With r2SCAN in the unnamed code, the maximum atomic spin moment and Poisson's ratio were calculated for 6 crystals of space group Fm-3m that contain fluorine. The table collects the results.

```
crystal	max. spin moment of an atom (μB)	Poisson's ratio
MgMnF6	2.5	0.2823
BaMnF6	2.6	0.3493
MnZnF6	2.6	0.3266
SrMnF6	2.6	0.3366
Cs2NaMoF6	1.7	0.2787
CaMnF6	2.6	0.3248
```

Across the table, a higher Poisson's ratio is mostly found in crystals whose maximum atomic spin moment is larger.